Calculations with rSCAN in VASP 6.6.1 supplied the band gap, ionisation energy and electron affinity for the 10 films that contain silicon listed here. All structures entered the calculations already relaxed, the relaxation having been done with PBE.

| crystal | crystal structure | film | band gap (eV) | ionisation energy (eV) | electron affinity (eV) |
|---|---|---|---|---|---|
| In2Si2O7(110) | C2/m | 15.7 Å | 2.74 | 7.7 | 4.9 |
| BeSiN2(110) | I-42d | 8.6 Å | 3.15 | 6.5 | 3.4 |
| SnSiO4(100) | P2_1 | 9.3 Å | 2.98 | 8.6 | 5.6 |
| SiGe(110) | zinc blende | 21.8 Å, H-capped | 1.01 | 4.6 | 3.6 |
| Si2SnC3(100) | Imm2 | 9.7 Å | 0.50 | 5.3 | 4.8 |
| Si2GeN4(010) | P2_1/m | 7.5 Å | 1.20 | 6.1 | 4.9 |
| SiGeO4(100) | Cmmm | 6.1 Å | 3.70 | 8.7 | 5.0 |
| TiSiO4(010) | Cmmm | 12.7 Å | 1.42 | 8.1 | 6.7 |
| Si3Ge(010) | Imm2 | 19.3 Å, H-capped | 0.65 | 4.6 | 4.0 |
| SiPbC2(11-20) | P3m1 | 5.1 Å | 0.42 | 4.8 | 4.4 |

As a rule, though not without exceptions, the ionisation energy rises with the band gap. One departure from the rule concerns BeSiN2(110) and TiSiO4(010). Although BeSiN2(110) has the larger band gap (3.15 eV, compared with 1.42 eV), its ionisation energy of 6.5 eV is lower than the 8.1 eV of TiSiO4(010). SiGe(110) and Si2SnC3(100) form another exception: SiGe(110) has the larger band gap (1.01 eV against 0.50 eV), yet its ionisation energy of 4.6 eV is lower than the 5.3 eV of Si2SnC3(100). A mean ionisation energy of 8.3 eV is found for the 4 entries that contain oxygen, compared with 5.3 eV for the rest.